Calculated values of c-axis product of resistivity and mean free path and electron–phonon coupling constant for 14 crystals that contain nitrogen follow. Method: PBEsol, program: unnamed code.

\begin{tabular}{lrr}
\hline
crystal & c-axis product of resistivity and mean free path (×10⁻¹⁶ Ω m²) & electron–phonon coupling λ \\
\hline
Zr2TiN3 (I4/mmm) & 10.315 & 1.0 \\
Al2PN (R-3m) & 19.498 & 0.9 \\
Hf2NbC2N (P3m1) & 18.357 & 0.8 \\
Zr2HfN3 (I4/mmm) & 9.601 & 0.7 \\
Mo2AsN (P-6m2) & 6.553 & 0.7 \\
VW2N3 (R32) & 5.982 & 0.6 \\
TiW2N3 (P-6m2) & 16.568 & 0.6 \\
Hf2CN (P-3m1) & 8.038 & 0.5 \\
ZrTiN2 (R3m) & 13.475 & 0.5 \\
HfTiCN (P4/mmm) & 9.595 & 0.5 \\
TiTa3N2 (P3m1) & 9.046 & 0.5 \\
HfTaCN (P3m1) & 11.900 & 0.4 \\
ZrNbCN (P3m1) & 14.241 & 0.3 \\
TiNbN (P3m1) & 24.511 & 0.2 \\
\hline
\end{tabular}

The c-axis product of resistivity and mean free path is largest for TiNbN at 24.511 ×10⁻¹⁶ Ω m² and smallest for VW2N3 at 5.982 ×10⁻¹⁶ Ω m². Electron–phonon coupling constant and c-axis product of resistivity and mean free path look unrelated across these entries. 3 entries contain niobium. Their c-axis product of resistivity and mean free path averages 19.036 ×10⁻¹⁶ Ω m², compared with 10.961 ×10⁻¹⁶ Ω m² for the others.